# Elastic constant C11, volume per atom, transverse speed of sound and linear thermal expansion coefficient at 300 K across crystals that contain barium, calculated values

The table below lists the elastic constant C11, volume per atom, transverse speed of sound and linear thermal expansion coefficient at 300 K of 12 crystals that contain barium, which I calculated with PET-OMAD-S in UPET.

| crystal | structure | C11 (GPa) | volume per atom (Å³) | transverse speed of sound (km/s) | linear thermal expansion at 300 K (×10⁻⁶/K) |
|---|---|---|---|---|---|
| BaZrO3 | I4/mcm | 251.8 | 14.6 | 3.427 | 9.34 |
| BaRh2P2 | I4/mmm | 169.3 | 19.2 | 2.660 | 8.44 |
| BaPd2 | cubic Laves | 108.5 | 20.7 | 1.764 | 14.35 |
| BaZnAsF | P4/nmm | 100.7 | 20.8 | 2.199 | 18.37 |
| BaAl4 | I4/mmm | 78.4 | 22.9 | 2.693 | 18.51 |
| BaBrF | P4/nmm | 64.0 | 24.6 | 1.805 | 25.08 |
| BaGe2 | CdI2 type | 84.6 | 26.9 | 2.204 | 18.23 |
| BaSe3 | P-42_1m | 57.0 | 27.1 | 1.953 | 24.01 |
| BaNaP | P-62m | 52.4 | 27.7 | 2.205 | 15.55 |
| BaICl | P4/nmm | 39.6 | 34.3 | 1.562 | 29.25 |
| BaSe | rock salt | 89.5 | 35.3 | 2.012 | 15.09 |
| Ba2SbCl | R-3m | 46.4 | 38.6 | 1.664 | 26.82 |

Crystals with a larger volume per atom tend to have a lower elastic constant C11, though not in every case. One exception is BaSe: its volume per atom is larger than that of BaBrF (35.3 Å³ against 24.6 Å³), yet its elastic constant C11 is higher (89.5 GPa against 64.0 GPa). Of all entries, Ba2SbCl shows the largest volume per atom (38.6 Å³), while BaZrO3 shows the smallest volume per atom (14.6 Å³).